We used the unnamed code with r2SCAN to calculate the volume per atom and density of 9 elemental crystals, and the table summarizes what came out.

| crystal | structure | volume per atom (Å³) | density (g/cm³) |
|---|---|---|---|
| Rb | Cmcm | 95.31 | 1.49 |
| Re | bcc | 14.84 | 20.84 |
| Ta | R-3m | 21.81 | 13.78 |
| Ge | Pm-3m | 19.24 | 6.27 |
| Ni | bcc | 10.44 | 9.34 |
| K | P-1 | 78.13 | 0.83 |
| Ir | Pm-3m | 16.61 | 19.22 |
| Ca | fcc | 43.17 | 1.54 |
| Hf | I4/mmm | 22.51 | 13.16 |

Re stands out with the highest density, 20.84 g/cm³, whereas the lowest value, 0.83 g/cm³, is found for K. There is a general tendency for the volume per atom to be smaller where the density is higher. Ta and Ni go against this tendency: with a density of 13.78 g/cm³, Ta exceeds Ni (9.34 g/cm³) in this respect, yet its volume per atom, 21.81 Å³, is larger than that of Ni, 10.44 Å³. The higher density of Ta compared with Ni comes from its heavier atoms, with a mean atomic mass of 180.95 u against 58.69 u. Since density is mean atomic mass over volume per atom, this more than makes up for the larger volume per atom of Ta. The comparison of Hf and Ge does not fit the tendency either, since Hf has the higher density, 13.16 g/cm³ against 6.27 g/cm³, while its volume per atom is larger, 22.51 Å³ against 19.24 Å³ for Ge. Density is the mean atomic mass divided by the volume per atom, and this explains why Hf is denser than Ge despite its larger volume per atom: its atoms are heavier on average, 178.49 u compared with 72.63 u.